### Calculated values of density of states near the Fermi level and Fermi velocity across crystals of space group I4/mmm

The table below lists the density of states near the Fermi level and Fermi velocity of 6 crystals of space group I4/mmm, calculated with optB86b-vdW in VASP. The geometries used here were obtained from an earlier relaxation with r2SCAN.

| crystal | DOS within 0.2 eV of the Fermi level (states/eV per atom) | mean Fermi velocity (×10⁵ m/s) |
|---|---|---|
| Pd2W | 0.7 | 1.9 |
| Pd2Mo | 0.9 | 2.0 |
| ZrAu2 | 0.6 | 2.4 |
| NbPd2 | 0.7 | 3.2 |
| TaPd2 | 0.5 | 4.0 |
| In | 0.4 | 15.3 |

At 0.9 states/eV per atom, the density of states near the Fermi level of Pd2Mo is the highest in the set. At the other end, In has a density of states near the Fermi level of 0.4 states/eV per atom. On the whole, the Fermi velocity tends to fall as the density of states near the Fermi level rises. Pd2Mo and Pd2W go against this tendency. Pd2Mo has the higher density of states near the Fermi level (0.9 states/eV per atom against 0.7 states/eV per atom), yet its Fermi velocity is higher (2.0 ×10⁵ m/s against 1.9 ×10⁵ m/s).